### Table of ionisation energy, minimum direct gap and electron affinity: films that contain aluminium

Each row below is one of 10 films that contain aluminium, with its ionisation energy, minimum direct gap and electron affinity as calculated by VASP 6.6.1 using PBE. Before these calculations, the crystal structures had been relaxed with PBEsol.

\begin{tabular}{lrrrrr}
\hline
crystal & crystal structure & film & ionisation energy (eV) & minimum direct gap (eV) & electron affinity (eV) \\
\hline
AlH3(010) & Pnnm & 3.7 Å & 6.190 & 3.339 & 2.942 \\
AlIn2As3(11-20) & P3m1 & 8.4 Å & 5.059 & 1.177 & 3.904 \\
Li2AlGaO4(010) & C2/m & 5.7 Å & 6.130 & 3.069 & 3.061 \\
AlBN2(11-20) & P3m1 & 4.3 Å & 4.910 & 1.938 & 3.062 \\
Al2GaInN4(100) & I-4 & 11.4 Å & 4.712 & 0.576 & 4.347 \\
AlInP2(11-20) & P3m1 & 4.0 Å & 5.758 & 2.195 & 3.677 \\
NbAlO4(100) & C2/m & 17.4 Å & 7.641 & 3.321 & 4.429 \\
AlInAsP(11-20) & R3m & 16.3 Å & 4.977 & 1.170 & 4.066 \\
Al5As2P3(100) & Imm2 & 5.9 Å & 5.441 & 0.531 & 5.136 \\
AlIn2SbP2(010) & Imm2 & 4.2 Å & 4.482 & 0.931 & 3.553 \\
\hline
\end{tabular}

Looking at ionisation energy and minimum direct gap side by side, most crystals with a higher ionisation energy also show a larger minimum direct gap. The trend does not hold for Al5As2P3(100) and AlBN2(11-20). Al5As2P3(100) has a higher ionisation energy than AlBN2(11-20) (5.441 eV and 4.910 eV). Its minimum direct gap of 0.531 eV is still smaller than the 1.938 eV of AlBN2(11-20). If you sort by minimum direct gap, AlH3(010) comes out on top with 3.339 eV, while Al5As2P3(100) sits at the bottom with 0.531 eV.